**Lattice parameter a, elastic constant C44 and Young's modulus of crystals with the zinc-blende structure**

For this exercise I calculated the lattice parameter a, elastic constant C44 and Young's modulus of 15 crystals with the zinc-blende structure with PET-OMat-S+D3(BJ), running UPET 0.3.1, and collected the results in the table below. The mean atomic mass in the table is not a result of the calculations. It follows from the formula alone.

```
crystal,a (Å),C44 (GPa),mean atomic mass (u),Young's modulus (GPa)
AlN,4.3708,181.9,20.49,313.72
GaN,4.5162,150.2,41.87,267.38
SnC,5.0431,117.4,65.36,217.52
MgO,4.5751,81.0,20.15,135.83
GaP,5.4449,65.8,50.35,127.17
TiC,4.6944,65.6,29.94,134.79
ZrC,5.0534,55.6,51.62,111.58
GaAs,5.6851,50.5,72.32,98.07
ZnS,5.3794,47.0,48.72,86.77
MgS,5.6251,27.7,28.18,50.00
CdO,5.1128,27.6,64.20,47.55
HgS,5.9203,25.8,116.33,45.99
CdS,5.8631,25.2,72.23,46.39
CdSe,6.1231,21.3,95.69,39.48
CdTe,6.5255,14.9,120.00,26.58
```

I see a tendency for elastic constant C44 and Young's modulus to go up together, with some exceptions. Among the exceptions I count GaP and TiC. Here the crystal with the higher elastic constant C44, GaP (65.8 GPa against 65.6 GPa), has the lower Young's modulus (127.17 GPa against 134.79 GPa). I split the table into the 4 crystals that contain cadmium and the remaining ones. Their mean Young's moduli are 40.00 GPa and 144.44 GPa. The highest Young's modulus in the table belongs to AlN (313.72 GPa), the lowest to CdTe (26.58 GPa).